Table of distance to the site's neighbours and maximum atomic spin moment for point defects in crystals that contain oxygen

Below are the distance to the site's neighbours and maximum atomic spin moment for 18 point defects in crystals that contain oxygen. All values were calculated with PBEsol using VASP.

| crystal | crystal structure | defect | mean distance to neighbours (Å) | max. spin moment of an atom (μB) |
|---|---|---|---|---|
| TaNbV2O10 | P4 | 10% N | 1.758 | 0.441 |
| Ag2O | Cmme | Ni-doped, +1.6% biaxial strain in the (110) plane, cell of 24 atoms | 1.775 | 0.743 |
| CrBO3 | R-3c | 8.33% Cl | 1.832 | 3.215 |
| TiO2 | Fd-3m | N-doped, cell of 24 atoms | 1.876 | 0.511 |
| SiO2 | Pna2_1 | 25% Sb | 1.984 | 0.217 |
| BaZrO3 | cubic perovskite | Fe-doped, cell of 40 atoms | 2.008 | 3.288 |
| ZnO | wurtzite | Mn-doped, cell of 36 atoms | 2.011 | 4.247 |
| AlFeBi2O6 | R3 | Ru-doped, cell of 40 atoms | 2.018 | 3.894 |
| ZrO2 | P4_2/nmc | Ag-doped, cell of 24 atoms | 2.071 | 0.274 |
| NaRhO2 | R-3m | Pt-doped, +0.75% biaxial strain in the (0001) plane, cell of 28 atoms | 2.118 | 0.440 |
| Zr3HfO8 | P-4m2 | 12.5% N | 2.156 | 0.510 |
| Mg2TiSiO6 | R3 | Bi-doped, cell of 40 atoms | 2.184 | 0.173 |
| LuAlO3 | R3c | 25% Cd | 2.220 | 0.098 |
| Bi2SO2 | I4/mmm | N-doped, cell of 25 atoms | 2.235 | 0.126 |
| Sc3InO6 | R3 | Hg-doped, cell of 40 atoms | 2.311 | 0.144 |
| AlInO3 | R32 | Pb-doped, cell of 40 atoms | 2.326 | 0.219 |
| SnO2 | P4_2/mnm | P-doped, cell of 24 atoms | 2.386 | 0.353 |
| RbYO2 | R-3m | Ca-doped, cell of 28 atoms | 2.393 | 0.080 |

On the whole, the distance to the site's neighbours is smaller where the maximum atomic spin moment is larger. Mn-doped ZnO goes against this tendency. Its maximum atomic spin moment is larger than that of TaNbV2O10 with 10% N (4.247 μB against 0.441 μB), yet its distance to the site's neighbours, 2.011 Å, is larger than the 1.758 Å of TaNbV2O10 with 10% N. For the distance to the site's neighbours, the extremes are Ca-doped RbYO2 at 2.393 Å and TaNbV2O10 with 10% N at 1.758 Å. TaNbV2O10 with 10% N and Pt-doped NaRhO2 have nearly the same maximum atomic spin moment (0.441 μB and 0.440 μB), but clearly different values of distance to the site's neighbours: 1.758 Å and 2.118 Å.